## Point defects in crystals that contain germanium: distance to the site's neighbours and change in volume per atom

What this table holds is the distance to the site's neighbours and change in volume per atom of 8 point defects in crystals that contain germanium. None of it is measured: every value comes from PBEsol calculations run in Quantum ESPRESSO.

```
crystal   crystal structure                      defect  mean distance to neighbours (Å)  change in volume (%)
Si2GeN4                 R3m   C-doped, cell of 28 atoms                            1.924                 1.052
HgGeN2                 P3m1                      25% Li                            2.032                −5.292
GeO2                 rutile                    6.25% In                            2.076                 2.442
Ni4Si3Ge               Amm2                    8.33% Al                            2.416                 0.252
BaGe5                  Imma                      10% As                            2.648                 0.967
Nb3Ge                 Pm-3n  Sb-doped, cell of 32 atoms                            2.916                 1.061
Ba4GeBr4              P-43m                     6.25% S                            2.975                −0.408
SrPtGe3                I4mm                      20% Ca                            3.375                −0.713
```

In this table the change in volume per atom and the distance to the site's neighbours don't show any clear relation to each other. The change in volume per atom of C-doped Si2GeN4 is 1.052 % and that of Sb-doped Nb3Ge is 1.061 %, about the same. Their distances to the site's neighbours, though, come out quite different: 1.924 Å and 2.916 Å. If you run down the column, SrPtGe3 with 20% Ca has the largest distance to the site's neighbours at 3.375 Å, and C-doped Si2GeN4 has the smallest at 1.924 Å.